## Poisson's ratio, volume per atom and transverse speed of sound across crystals of space group I4mm

The table lists Poisson's ratio, volume per atom and transverse speed of sound for 12 crystals of space group I4mm. All values were calculated with PET-OMat-S in UPET.

| crystal | Poisson's ratio | volume per atom (Å³) | transverse speed of sound (km/s) |
|---|---|---|---|
| SrPtSn3 | 0.372 | 27.08 | 1.5 |
| Sr4H4Br3Cl | 0.242 | 21.85 | 2.2 |
| LaGa3Rh | 0.364 | 20.21 | 1.8 |
| SrPtSi3 | 0.282 | 18.83 | 2.8 |
| NiCu2AuSn2 | 0.350 | 16.89 | 1.8 |
| TiCu2AgW | 0.356 | 14.74 | 2.1 |
| TiCoNiSi6 | 0.284 | 14.25 | 4.0 |
| Ta4Se3SN4 | 0.317 | 13.85 | 2.6 |
| NbCrWSi6 | 0.198 | 13.51 | 4.6 |
| CoNiPt | 0.283 | 12.59 | 2.7 |
| Hf2Ti2VN5 | 0.267 | 10.45 | 3.9 |
| Ti2VC2N | 0.227 | 9.62 | 5.8 |

The Poisson's ratio and the transverse speed of sound tend to move in opposite directions. Crystals with a higher Poisson's ratio mostly have a lower transverse speed of sound. Not every pair fits. For TiCoNiSi6, the Poisson's ratio is 0.284, higher than the 0.242 of Sr4H4Br3Cl. Its transverse speed of sound of 4.0 km/s is higher than the 2.2 km/s of Sr4H4Br3Cl.

Split the table by whether the crystals contain silicon. The 3 that do average 0.255 in Poisson's ratio. The rest average 0.309. At the top of the Poisson's ratio range is SrPtSn3, with 0.372. At the bottom is NbCrWSi6, with 0.198.